The table lists mean nearest-neighbour distance and band gap for 6 sheets that contain tungsten, calculated with MS2 in GPAW 26.7.0.

| crystal | mean nearest-neighbour distance (Å) | band gap (eV) |
|---|---|---|
| WMoTe4 | 2.7004 | 1.20 |
| TaWTe4 | 2.7212 | 0.00 |
| WTe2 | 2.7019 | 1.24 |
| WMoS4 | 2.4025 | 1.77 |
| WMoSe4 | 2.5193 | 1.55 |
| WS2 | 2.4066 | 1.93 |

A larger band gap mostly goes with a smaller mean nearest-neighbour distance in this table. Compared with WMoTe4, WTe2 has a larger band gap (1.24 eV against 1.20 eV) but a larger mean nearest-neighbour distance (2.7019 Å against 2.7004 Å), contrary to the tendency. Of all entries, WS2 shows the largest band gap (1.93 eV) and TaWTe4 the smallest (0.00 eV). Averaged over the 3 entries that contain tellurium, the band gap is 0.81 eV, compared with 1.75 eV for the rest.